**Calculated density, volume per atom and formation energy of crystals that contain silicon**

Calculations with PW91 in SIESTA gave the density, volume per atom and formation energy listed here for 15 crystals that contain silicon. No calculation is needed for the mean atomic mass, which follows from the formula.

```
crystal            density (g/cm³)  volume per atom (Å³)  formation energy (eV/atom)  mean atomic mass (u)
Co3NiSi3Ge (Pm)              6.584                12.370                     -0.3925                    49
ZrTiSi2 (Pmn2_1)             4.915                16.493                     -0.8312                    49
ZrCoNi2Si4 (Pm)              5.804                13.585                     -0.4445                    47
SiC (WC type)                3.550                 9.379                      1.0864                    20
Pt2SiGe (Pmn2_1)            12.439                16.383                     -0.5209                   123
SiC (R3m)                    3.121                10.665                     -0.2583                    20
Li18Si5Ge3 (P3m1)            1.996                15.466                     -0.3101                    19
Si2Sn2Pb (R3m)               5.315                31.294                      0.2448                   100
SiSn (wurtzite)              4.304                28.317                      0.1676                    73
NiPd2PtSi4 (Pm)              8.217                14.624                     -0.5039                    72
MgSiN2 (P-6m2)               2.465                13.540                      0.3008                    20
SiC (P6_3mc)                 3.127                10.645                     -0.2518                    20
NiRu3Si8 (Cmmm)              5.404                15.022                     -0.2457                    49
Ir4SiGe (P-6m2)             16.668                14.439                     -0.1547                   145
PtSi (Pnma)                 11.892                15.581                     -0.6304                   112
```

The density is highest for Ir4SiGe (16.668 g/cm³) and lowest for Li18Si5Ge3 (1.996 g/cm³). Where the mean atomic mass is higher, the density is mostly higher too. The tendency does not hold for SiSn and ZrCoNi2Si4. Although the mean atomic mass of SiSn, 73 u, is higher than that of ZrCoNi2Si4, 47 u, its density of 4.304 g/cm³ is lower than the 5.804 g/cm³ of ZrCoNi2Si4. The volume per atom of SiSn is 28.317 Å³, against 13.585 Å³ for ZrCoNi2Si4. This explains why SiSn is the less dense crystal despite its heavier atoms, since density is mean atomic mass over volume per atom. The mean density is 10.849 g/cm³ for the 3 crystals that contain platinum and 5.271 g/cm³ for the others.